The numbers below are calculated, not measured: band gap, mean nearest-neighbour distance and density for 19 crystals that contain oxygen, obtained with LDA in SIESTA 5.4.2.

| crystal | band gap (eV) | mean nearest-neighbour distance (Å) | density (g/cm³) |
|---|---|---|---|
| CdSO4 (Cmcm) | 3.289 | 1.6141 | 4.931 |
| MgAgBO3 (P6_3/mmc) | 0.696 | 1.6865 | 5.239 |
| AuMo2SbO8 (P2) | 0.591 | 1.8803 | 7.071 |
| Mg4ZrGeO8 (I-4) | 3.034 | 1.8825 | 3.671 |
| ZrTiO4 (Cm) | 3.154 | 1.9021 | 4.317 |
| NbNO (C2/m) | 1.648 | 1.9322 | 5.141 |
| PbAs2O6 (P-31m) | 1.968 | 1.9403 | 6.567 |
| ScAl2Ag3O6 (C2/m) | 1.730 | 1.9609 | 6.280 |
| Hf3TiO8 (Immm) | 2.592 | 1.9930 | 8.489 |
| MgZrO3 (R-3) | 4.516 | 2.0282 | 4.806 |
| Ag8SO3 (F-43m) | 0.440 | 2.0511 | 6.982 |
| Sr2TaAlO6 (Fm-3m) | 3.573 | 2.0650 | 6.954 |
| Li6BrClO2 (P4/mmm) | 4.622 | 2.0759 | 2.744 |
| WGeO4 (P4/mmm) | 0.000 | 2.0824 | 9.321 |
| Ba2TaAsO6 (P4/mmm) | 0.000 | 2.1552 | 7.624 |
| ZrGeO3 (cubic perovskite) | 1.384 | 2.2009 | 5.237 |
| BiO2 (I4_1/amd) | 0.000 | 2.2342 | 7.490 |
| Ba3Zr2O7 (I4/mmm) | 3.080 | 2.2357 | 6.320 |
| Sr3PbO4 (I4mm) | 2.044 | 2.3673 | 6.926 |

- Compare AuMo2SbO8 and Sr2TaAlO6. Their density is almost equal, 7.071 g/cm³ and 6.954 g/cm³, while the band gap is 0.591 eV for AuMo2SbO8 and 3.573 eV for Sr2TaAlO6.
- As a rough rule, crystals with a higher density here tend to have a smaller band gap, though not in every case.
- For Sr2TaAlO6 and NbNO, the density is 6.954 g/cm³ and 5.141 g/cm³, and the band gap is 3.573 eV and 1.648 eV. Here the crystal with the higher density has the larger band gap, against the tendency.
- The 5 crystals that contain zirconium have a mean band gap of 3.034 eV, and the rest have a mean of 1.657 eV.